# Crystals that contain lead and their calculated band gaps

The following values are calculated, not measured: band gaps for 9 crystals that contain lead, obtained with PBE in FLEUR. The mean atomic mass requires no calculation beyond the formula itself.

```
crystal,structure,band gap (eV),mean atomic mass (u)
HfSnPb2O6,I4/m,2.4,81
AlPb,R-3m,0.0,117
NbAlPb2O6,P4/mmm,0.9,63
Mn2GaAg4Pb,R-3m,0.0,102
SnPbTe2,R-3m,0.4,145
SrPbO3,Cmcm,0.7,69
PbBi,P4/mmm,0.0,208
GaPb,CsCl type,0.0,138
PbBiClO2,Cmcm,2.1,97
```

Of the crystals listed, 4 contain oxygen. Their mean band gap is 1.5 eV, while the others have a mean of 0.1 eV. There is a general tendency for the mean atomic mass to be lower in crystals whose band gap is larger, with some departures. Compare SnPbTe2 with Mn2GaAg4Pb. The band gap is 0.4 eV for SnPbTe2 and 0.0 eV for Mn2GaAg4Pb, so it is larger for SnPbTe2, yet the mean atomic mass of SnPbTe2, 145 u, is higher than the 102 u of Mn2GaAg4Pb.